# Computed ionisation energy and electron affinity of films with (110) faces that contain nitrogen

The table below gives the ionisation energy and electron affinity of 15 films with (110) faces that contain nitrogen, all calculated with PBEsol in Quantum ESPRESSO 7.5.

```
crystal       crystal structure                     film  ionisation energy (eV)  electron affinity (eV)
BN(110)             zinc blende                    3.8 Å                     6.3                   5.873
Ga5B2N7(110)                  –   11 Å, B at the surface                     6.3                   4.942
In2BN3(110)                   –   11 Å, B at the surface                     6.0                   5.891
GaIn2N3(110)                  –  11 Å, Ga at the surface                     5.6                   5.177
InN(110)            zinc blende                    3.5 Å                     5.6                   4.360
MgSiN2(110)               I-42d                    8.2 Å                     5.4                   2.834
Ga2PN(110)                    –    8 Å, N at the surface                     5.0                   4.919
Ga2AsN(110)                   –    8 Å, N at the surface                     5.0                   4.952
B3P2N(110)                    –   10 Å, N at the surface                     4.9                   4.280
In2PN(110)                    –    8 Å, N at the surface                     4.9                   4.658
In5P3N2(110)                  –   10 Å, N at the surface                     4.8                   4.668
CaGeN2(110)               I-42d                    7.7 Å                     4.6                   2.579
Sc4InN5(110)             I4/mmm                    6.8 Å                     3.9                   2.919
YScInN3(110)               I4mm                    7.0 Å                     3.7                   2.868
LiZnN(110)         half-Heusler                    6.9 Å                     2.9                   2.381
```

There is a tendency for the electron affinity to be larger in crystals whose ionisation energy is higher. Compare MgSiN2(110) with In5P3N2(110): ionisation energy 5.4 eV against 4.8 eV, electron affinity 2.834 eV against 4.668 eV. The ionisation energy of MgSiN2(110) is higher, and still its electron affinity is smaller. The same kind of exception occurs for InN(110) and Ga2PN(110). Although InN(110) has the higher ionisation energy of the two (5.6 eV against 5.0 eV), its electron affinity is smaller: 4.360 eV against 4.919 eV.